Calculated gap between filled and empty levels and change in volume per atom of sulfur-doped crystals that contain oxygen

The gap between filled and empty levels and change in volume per atom were calculated for 12 sulfur-doped crystals that contain oxygen. The method is PBEsol. The program is the unnamed code.

```
crystal      crystal structure                     defect  gap between filled and empty levels (eV)  change in volume (%)
Cd2H2BrClO2               P3m1  S-doped, cell of 32 atoms                                      0.00                 −0.67
LuYO2F2                    R3m  S-doped, cell of 24 atoms                                      0.00                 11.37
InCuO2                    R-3m  S-doped, cell of 28 atoms                                      0.44                  3.58
Sr3Ti2O7                I4/mmm  S-doped, cell of 48 atoms                                      1.46                  2.57
MoBi6O12                   R-3  S-doped, cell of 38 atoms                                      1.61                  4.67
CaMoO4                  I4_1/a  S-doped, cell of 24 atoms                                      2.20                  5.86
TaBiO4                     P-1  S-doped, cell of 24 atoms                                      2.29                  3.75
NbInO4                    P2/c  S-doped, cell of 24 atoms                                      2.52                  4.51
YGaO3                   P6_3cm  S-doped, cell of 30 atoms                                      2.54                  4.26
Ba2LaTaO6                  R-3  S-doped, cell of 30 atoms                                      2.77                  3.21
SrZrO3                    Pnma  S-doped, cell of 40 atoms                                      3.20                  2.61
BaGeB2O6                   R-3  S-doped, cell of 40 atoms                                      3.44                  3.08
```

In this table, the gap between filled and empty levels does not follow the change in volume per atom in any clear way. S-doped Sr3Ti2O7 and S-doped SrZrO3 are close in change in volume per atom (2.57 % and 2.61 %). They are far apart in gap between filled and empty levels (1.46 eV and 3.20 eV). The largest value of the change in volume per atom is 11.37 %, for S-doped LuYO2F2. The smallest is −0.67 %, for S-doped Cd2H2BrClO2.